### Calculated Grüneisen parameter and longitudinal speed of sound of crystals of space group P4/mmm

Calculations with PBEsol in Quantum ESPRESSO supply the Grüneisen parameter and longitudinal speed of sound of the 8 crystals of space group P4/mmm gathered in the following table.

```
crystal,Grüneisen parameter at 300 K,longitudinal speed of sound (km/s)
Sc2CuRu,1.6,5.586
LaScP2,1.9,5.796
La2SbP,1.7,4.420
CaPbSe2,1.8,3.871
SrCaF4,1.8,5.763
K2IBr,1.7,2.772
TiNbH4,1.1,6.710
NiIrSi4,1.7,5.945
```

Judging from this table, the longitudinal speed of sound says little about the Grüneisen parameter. At the top of the range in Grüneisen parameter stands LaScP2 with 1.9, while TiNbH4, with 1.1, sits at the bottom.